Change in volume per atom, distance to the site's neighbours, maximum gap near the Fermi level and maximum atomic spin moment of point defects in crystals that contain oxygen

For 14 point defects in crystals that contain oxygen, the table reports the change in volume per atom, distance to the site's neighbours, maximum gap near the Fermi level and maximum atomic spin moment. These are calculated values: the unnamed code was used with PBEsol throughout.

| crystal | crystal structure | defect | change in volume (%) | mean distance to neighbours (Å) | max. gap near the Fermi level (eV) | max. spin moment of an atom (μB) |
|---|---|---|---|---|---|---|
| Ba2LaNbO6 | C2/m | Sr-doped, cell of 40 atoms | 0.172 | 2.4225 | 3.131 | 0.07 |
| ZrO2 | Pca2_1 | 25% Cd | 4.157 | 2.3074 | 3.589 | 0.47 |
| MgPbO3 | R3c | 25% Ag | 3.678 | 2.2551 | 0.766 | 0.43 |
| ZrTi3O8 | P2 | P-doped, cell of 24 atoms | 5.156 | 2.1997 | 0.874 | 0.17 |
| CaTiGeO5 | C2/c | Cl-doped, cell of 32 atoms | 2.802 | 2.1838 | 2.760 | 0.21 |
| KTaO3 | cubic perovskite | 4.17% N | 0.568 | 2.0139 | 1.398 | 0.50 |
| LaAlO3 | R-3c | 25% Ru | 3.286 | 2.0127 | 1.850 | 0.60 |
| LiTaO3 | R3c | 12.5% Ga | -0.282 | 1.9764 | 3.366 | 0.47 |
| HfTi3O8 | Amm2 | 12.5% F | -3.200 | 1.9671 | 2.913 | 0.33 |
| BiVO4 | I4_1/a | W-doped, cell of 24 atoms | 1.679 | 1.8154 | 2.079 | 0.22 |
| LiNbO3 | R3c | 25% Si | -0.322 | 1.8116 | 3.184 | 0.62 |
| ScVO4 | I4_1/amd | Ti-doped, cell of 48 atoms | 0.785 | 1.7989 | 2.631 | 0.11 |
| ZrSiO4 | I4_1/a | 12.5% N | 1.623 | 1.7379 | 2.706 | 0.49 |
| LaN3O6 | R3m | 6.67% C | 0.529 | 1.1618 | 2.007 | 0.05 |

There is no clear connection between the maximum gap near the Fermi level and the maximum atomic spin moment among these crystals. The maximum atomic spin moment ranges from 0.05 μB for LaN3O6 with 6.67% C to 0.62 μB for LiNbO3 with 25% Si. With a maximum gap near the Fermi level of 2.760 eV for Cl-doped CaTiGeO5 and 2.706 eV for ZrSiO4 with 12.5% N, the two are close in this respect. Their maximum atomic spin moment, however, differs clearly, at 0.21 μB against 0.49 μB.